Effective electron mass and volume per atom of crystals of space group I4/mcm

The following table holds calculated values. It gives the effective electron mass and volume per atom for 13 crystals of space group I4/mcm. The calculations used PBEsol in GPAW 26.7.0.

| crystal | electron mass (mₑ) | volume per atom (Å³) |
|---|---|---|
| SrSnO3 | 0.3 | 13.2 |
| BaZrO3 | 0.5 | 14.6 |
| Sr3TiO5 | 1.3 | 14.9 |
| TiPb3O5 | 0.9 | 15.3 |
| NaGaSe2 | 0.3 | 22.5 |
| NaPdPSe4 | 0.4 | 25.8 |
| NaAlTe2 | 0.3 | 27.8 |
| LiInTe2 | 0.2 | 27.9 |
| NaInTe2 | 0.2 | 29.9 |
| CsInSe2 | 0.2 | 32.2 |
| TlPbBr3 | 0.2 | 36.5 |
| Cs3MgBr5 | 0.3 | 38.8 |
| CsPbI3 | 0.2 | 47.1 |

As a rule, a larger volume per atom goes with a smaller effective electron mass in this table. Cs3MgBr5 and LiInTe2 go against this tendency. The volume per atom of Cs3MgBr5 is larger, at 38.8 Å³ against 27.9 Å³. Yet its effective electron mass is larger, at 0.3 mₑ against 0.2 mₑ.